# Band gaps of crystals that contain oxygen

Here we give the band gaps of 12 crystals that contain oxygen. The values come from SCAN calculations in VASP. Before these calculations, all structures had been relaxed with r2SCAN. The calculations do not give the mean atomic mass. We obtain it from the formula.

```
crystal    structure  band gap (eV)  mean atomic mass (u)
Al2FeRuO6       C2/m          0.000                  30.7
TiGeO4        P2_1/c          1.896                  30.7
Al2CdSO3        R-3m          2.128                  35.2
ScGaCu2O4       Imm2          1.683                  38.2
BaHfSi3O9      P-6c2          5.262                  38.9
ScInO3           R-3          3.779                  41.6
NiWO4           P2/c          1.719                  51.1
Ag3AsO4        P-43n          0.000                  57.8
CaSn2PbO6      I-42m          2.241                  58.1
HfO2            Pa-3          4.309                  70.2
TaIrO4          Pmmm          0.000                  72.9
Ag2SnPbO4      P-6m2          0.372                  75.7
```

No clear pattern connects the band gap with the mean atomic mass in this table.